## Table of maximum zone-centre phonon frequency without LO shift, longitudinal speed of sound and shear modulus for crystals of space group P2/m

Calculated maximum zone-centre phonon frequency without LO shift, longitudinal speed of sound and shear modulus for 12 crystals of space group P2/m. Method: PET-OMat-S. Code: UPET.

| crystal | max. phonon at Γ, no LO shift (cm⁻¹) | longitudinal speed of sound (km/s) | shear modulus (GPa) |
|---|---|---|---|
| Ge3C | 867.35 | 4.949 | 45.0 |
| VWCN | 795.11 | 7.082 | 171.0 |
| CrMoSe2C2 | 709.35 | 6.036 | 69.4 |
| NbCrMo2N4 | 622.80 | 8.229 | 191.3 |
| Y4Sc3GaN8 | 588.49 | 7.453 | 101.3 |
| TiNbN2 | 571.79 | 7.951 | 119.3 |
| W2Si3Ge | 406.37 | 6.212 | 147.0 |
| NaCrMoS4 | 358.39 | 4.140 | 18.6 |
| CoRh | 231.99 | 4.676 | 97.5 |
| Ge3SeS2 | 221.09 | 4.713 | 33.8 |
| AgW3 | 200.95 | 4.367 | 67.1 |
| Ge4Te2SeS | 172.38 | 4.002 | 30.6 |

Longitudinal speed of sound runs from 4.002 km/s for Ge4Te2SeS up to 8.229 km/s for NbCrMo2N4. Trend: higher shear modulus, higher longitudinal speed of sound. It holds for most rows, not all.

VWCN and TiNbN2 go against this. Shear modulus: 171.0 GPa for VWCN, 119.3 GPa for TiNbN2. Longitudinal speed of sound: 7.082 km/s for VWCN, 7.951 km/s for TiNbN2. So VWCN has the higher shear modulus but the lower longitudinal speed of sound. Another exception: W2Si3Ge against Y4Sc3GaN8. The shear modulus of W2Si3Ge is higher, 147.0 GPa against 101.3 GPa. Its longitudinal speed of sound is still lower, 6.212 km/s against 7.453 km/s. The 4 crystals that contain nitrogen average 7.679 km/s in longitudinal speed of sound. The others average 4.887 km/s. Not all of these crystals may be possible to make. Calculations of this kind cannot tell. Some are only known on paper.